Data for crystals of space group P3m1: elastic constant C33, band gap, shear modulus and lattice parameter a

I used CP2K with revPBE+D3(BJ) to calculate the elastic constant C33, band gap, shear modulus and lattice parameter a of 6 crystals of space group P3m1. The table collects the results.

```
crystal     C33 (GPa)  band gap (eV)  shear modulus (GPa)   a (Å)
Al3As2P           162          1.456                 45.1  3.9217
AlIn2As3          119          0.310                 29.9  4.1906
AlIn2Sb3           89          0.276                 22.9  4.5108
Si3Ge2SnC2        277          0.000                 58.9  3.5824
Si3Ge2PbC2        245          0.000                 49.5  3.6284
Zn2Hg2SeS3        118          0.000                 17.8  3.9711
```

In most pairs of crystals, the one with the higher elastic constant C33 also has the higher shear modulus. The tendency does not hold for Zn2Hg2SeS3 and AlIn2Sb3. The elastic constant C33 of Zn2Hg2SeS3 is higher (118 GPa against 89 GPa), but its shear modulus (17.8 GPa) is lower than that of AlIn2Sb3 (22.9 GPa). Of the crystals listed, Si3Ge2SnC2 has the highest shear modulus (58.9 GPa) and Zn2Hg2SeS3 the lowest shear modulus (17.8 GPa).